# Calculated work function, surface energy and mean nearest-neighbour distance of films with (010) faces

We computed the work function, surface energy and mean nearest-neighbour distance of 8 films with (010) faces with PBE in the unnamed plane-wave code. The values are listed below.

```json
[
  {"crystal": "K2SiPbTe4(010)", "crystal structure": "C2/m", "film": "10.5 Å", "work function (eV)": 3.95, "surface energy (J/m²)": -0.01, "mean nearest-neighbour distance (Å)": 2.9427},
  {"crystal": "TiAl2(010)", "crystal structure": "Cmmm", "film": "6.1 Å", "work function (eV)": 4.25, "surface energy (J/m²)": 1.57, "mean nearest-neighbour distance (Å)": 2.7411},
  {"crystal": "TiNbMo2(010)", "crystal structure": "Imm2", "film": "8.9 Å", "work function (eV)": 4.41, "surface energy (J/m²)": 2.38, "mean nearest-neighbour distance (Å)": 2.6411},
  {"crystal": "Pt2SiGe(010)", "crystal structure": "Pmc2_1", "film": "6.1 Å", "work function (eV)": 4.72, "surface energy (J/m²)": 1.57, "mean nearest-neighbour distance (Å)": 2.3872},
  {"crystal": "Si2Ge3Sn2C(010)", "crystal structure": "Cm", "film": "9.7 Å", "work function (eV)": 4.43, "surface energy (J/m²)": 0.36, "mean nearest-neighbour distance (Å)": 2.2531},
  {"crystal": "Ni2SiGe(010)", "crystal structure": "P2_1/m", "film": "3.4 Å", "work function (eV)": 4.56, "surface energy (J/m²)": 1.30, "mean nearest-neighbour distance (Å)": 2.2454},
  {"crystal": "CoP2(010)", "crystal structure": "P2_1/c", "film": "8.3 Å", "work function (eV)": 5.20, "surface energy (J/m²)": 1.63, "mean nearest-neighbour distance (Å)": 2.1723},
  {"crystal": "GaInN2(010)", "crystal structure": "R-3m", "film": "7.9 Å", "work function (eV)": 4.51, "surface energy (J/m²)": 1.38, "mean nearest-neighbour distance (Å)": 2.1085}
]
```

In most cases, a larger work function goes together with a smaller mean nearest-neighbour distance. The trend does not hold for Pt2SiGe(010) and GaInN2(010). Although Pt2SiGe(010) has the larger work function of the two (4.72 eV against 4.51 eV), its mean nearest-neighbour distance is larger than that of GaInN2(010) (2.3872 Å against 2.1085 Å). Among the crystals in the table, CoP2(010) has the largest work function (5.20 eV) and K2SiPbTe4(010) has the smallest work function (3.95 eV).